Computed refractive indices at 589 nm with excitons of crystals that contain lithium

Using HSE06+BSE within VASP, we calculated the refractive indices at 589 nm with excitons of 13 crystals that contain lithium. The results are collected in the table. Prior to these calculations, all structures had been relaxed using HSE06. The mean atomic mass listed in the table is derived from the composition rather than from the calculations.

| crystal | structure | refractive index at 589 nm, with excitons | mean atomic mass (u) |
|---|---|---|---|
| LiGaSe2 | I-42d | 2.689 | 59 |
| Li6I3N | P-3m1 | 2.414 | 44 |
| LiTa2AgO6 | R3 | 2.305 | 57 |
| LiTaO3 | R3c | 2.295 | 47 |
| Li6Br3N | P-3m1 | 2.186 | 30 |
| RbLiS | P4/nmm | 2.175 | 41 |
| K5Li3O4 | P-43m | 2.018 | 23 |
| Li2MoO4 | spinel | 1.888 | 25 |
| Li6PIO5 | F-43m | 1.856 | 22 |
| LiAgB2O4 | I-4 | 1.849 | 25 |
| KLi7O4 | P-43m | 1.822 | 13 |
| Li2O | antifluorite | 1.755 | 10 |
| Li2CO3 | P6_3/mcm | 1.723 | 12 |

In general, the mean atomic mass is higher where the refractive index at 589 nm with excitons is higher, although the relation is not strict. This tendency is not without exceptions. Although K5Li3O4 has the higher refractive index at 589 nm with excitons (2.018 against 1.849 for LiAgB2O4), its mean atomic mass of 23 u is lower than that of LiAgB2O4, 25 u.